Crystals of space group P3m1 that contain selenium: elastic constant C11, lattice parameter a and maximum zone-centre phonon frequency without LO shift

This table holds elastic constant C11, lattice parameter a and maximum zone-centre phonon frequency without LO shift of 11 crystals of space group P3m1 that contain selenium. Each value is a SevenNet-l3i5 result from SevenNet. Such calculations leave open whether all of these crystals can be made. Some of them exist only on paper.

```
crystal,C11 (GPa),a (Å),"max. phonon at Γ, no LO shift (cm⁻¹)"
Mg2Cu2SeS3,83,3.8896,350.00
Zn4TeSeS2,80,4.0317,302.16
Be2Hg2SeS3,77,3.8611,591.81
Mg2Hg2SeS3,72,4.1894,329.10
ZnCd5Se3S3,68,4.2312,265.72
Hg4SeS3,65,4.2928,259.91
ZnHgTeSe,60,4.3913,180.40
Mg2HgTe2Se,56,4.5309,266.83
YAgSe2,51,4.7149,189.37
ZnPbTeSe,48,4.2117,176.48
Mg2Mn2Te3Se,42,4.1474,228.55
```

Sorting by elastic constant C11 brings out a trend. A higher elastic constant C11 generally means a higher maximum zone-centre phonon frequency without LO shift. The tendency does not always hold. For Hg4SeS3, the elastic constant C11 is higher than for Mg2HgTe2Se (65 GPa against 56 GPa), and still its maximum zone-centre phonon frequency without LO shift is lower (259.91 cm⁻¹ against 266.83 cm⁻¹).

Likewise, ZnHgTeSe does not follow the rule when set against Mg2Mn2Te3Se. Its elastic constant C11 is higher (60 GPa against 42 GPa), but its maximum zone-centre phonon frequency without LO shift is lower (180.40 cm⁻¹ against 228.55 cm⁻¹). Of all entries, Mg2Cu2SeS3 shows the highest elastic constant C11 (83 GPa) and Mg2Mn2Te3Se the lowest (42 GPa).